**Table of point defects in crystals that contain gallium with their change in volume per atom and distance to the site's neighbours**

Each row of the table belongs to one of 16 point defects in crystals that contain gallium and shows its change in volume per atom and distance to the site's neighbours, as GPAW calculates them with rSCAN.

| crystal | crystal structure | defect | change in volume (%) | mean distance to neighbours (Å) |
|---|---|---|---|---|
| AlGa2AsP2 | P3m1 | Pb-doped, cell of 24 atoms | 3.6 | 2.68 |
| GaAu | Pnma | 25% Pt | -3.3 | 2.77 |
| CaGa2As2 | R-3m | Cd-doped, cell of 35 atoms | 0.8 | 2.63 |
| GaP | wurtzite | 25% Cd | 4.4 | 2.53 |
| AlGa2InAs4 | Pm | 25% Se | 3.4 | 2.63 |
| AlGa5P2N4 | Cm | 25% C | 0.8 | 2.04 |
| GaIn5SbP5 | P3m1 | 20% Se | 5.0 | 2.73 |
| YTi2Ga4 | I4/mmm | 25% Si | -2.4 | 2.75 |
| AlGa2As3 | Pm | Te-doped, cell of 24 atoms | 3.4 | 2.69 |
| Ga4SbAsP2 | P3m1 | 25% Hg | 4.6 | 2.56 |
| GaInSb2 | P3m1 | 25% Te | 3.2 | 2.78 |
| Ga2Cu | P4/mmm | 25% Pt, −0.75% biaxial strain in the (001) plane | 1.0 | 2.68 |
| GaIn2BiP2 | P3m1 | 25% Se, −1% biaxial strain in the (0001) plane | 3.6 | 2.69 |
| Al2GaBAs4 | Pm | Si-doped, cell of 32 atoms | 2.5 | 2.45 |
| GaIn2Te3 | P-3m1 | Sn-doped, cell of 24 atoms | 2.2 | 3.11 |
| GaInAsP | P3m1 | Se-doped, cell of 32 atoms | 0.9 | 2.66 |

The smallest change in volume per atom belongs to GaAu with 25% Pt (-3.3 %), the largest change in volume per atom to GaIn5SbP5 with 20% Se (5.0 %). We find no clear pattern between the distance to the site's neighbours and the change in volume per atom in these crystals.